## Crystals that contain nickel, calculated volume per atom and formation energy

Listed are 15 crystals that contain nickel with their volume per atom and formation energy, as calculated with SevenNet-0 in SevenNet 0.13.0.

```
crystal	structure	volume per atom (Å³)	formation energy (eV/atom)
La2GaNi2As	Imm2	21.272	-0.810
Zr3Ti3Al2Ni	Amm2	18.431	-0.305
LaNi2Si2	I4/mmm	16.329	-0.806
Al4NiAg3	R-3m	15.788	-0.119
In2NiCu2Au	P3m1	15.745	-0.041
CoNi2Ge6	P-3m1	15.587	-0.211
NiPdGe2	Pmn2_1	15.060	-0.350
LuNi4As2	P4_2/mnm	13.875	-0.629
NiPt	P4/mmm	13.385	-0.107
NiS	NiAs type	13.272	-0.268
CoNiSi4	Fd-3m	13.108	-0.439
MnNi2Pd	I4/mmm	12.852	-0.083
FeNi2Pt	R-3m	12.445	0.051
CoNiCu	I4mm	11.343	0.085
Fe3Ni4	C2/m	11.020	-0.005
```

The formation energy ranges from −0.810 eV/atom for La2GaNi2As to 0.085 eV/atom for CoNiCu. Where the formation energy is higher, the volume per atom is mostly smaller. One exception is In2NiCu2Au compared with CoNiSi4: its formation energy is higher (−0.041 eV/atom against −0.439 eV/atom), but its volume per atom is larger (15.745 Å³ against 13.108 Å³). La2GaNi2As and LaNi2Si2 have nearly the same formation energy (−0.810 eV/atom and −0.806 eV/atom) but clearly different volume per atom (21.272 Å³ and 16.329 Å³).